Basal-plane product of resistivity and mean free path, longitudinal speed of sound and Debye temperature of crystals of space group P3m1 that contain carbon

The entries in the table are the basal-plane product of resistivity and mean free path, longitudinal speed of sound and Debye temperature of 10 crystals of space group P3m1 that contain carbon, computed with PBEsol in VASP 6.6.1.

```
crystal,basal-plane product of resistivity and mean free path (×10⁻¹⁶ Ω m²),longitudinal speed of sound (km/s),elastic Debye temperature (K)
NbVBC,7.82,8.54,738.9
Hf2WCN2,8.90,6.14,529.2
Zr2NbCN2,8.94,8.25,705.0
Ta2NbCN2,9.72,7.03,618.1
Hf2TaC2N,10.64,6.30,547.9
ZrHf2C2N,13.34,6.85,602.0
Ta2VMoC2,13.55,6.12,480.5
TaSiC2,14.59,6.56,512.8
NbAlC2,29.94,7.62,546.6
HfWC,53.64,5.18,384.5
```

The basal-plane product of resistivity and mean free path ranges from 7.82 ×10⁻¹⁶ Ω m² for NbVBC to 53.64 ×10⁻¹⁶ Ω m² for HfWC. The Debye temperature and the basal-plane product of resistivity and mean free path run roughly against each other: a higher Debye temperature usually comes with a smaller basal-plane product of resistivity and mean free path. ZrHf2C2N and Hf2WCN2 go against this trend. ZrHf2C2N has the higher Debye temperature of the two (602.0 K against 529.2 K), yet its basal-plane product of resistivity and mean free path, 13.34 ×10⁻¹⁶ Ω m², is larger than that of Hf2WCN2, 8.90 ×10⁻¹⁶ Ω m². Hf2TaC2N and NbAlC2 have nearly the same Debye temperature (547.9 K and 546.6 K), but clearly different values of basal-plane product of resistivity and mean free path, 10.64 ×10⁻¹⁶ Ω m² and 29.94 ×10⁻¹⁶ Ω m².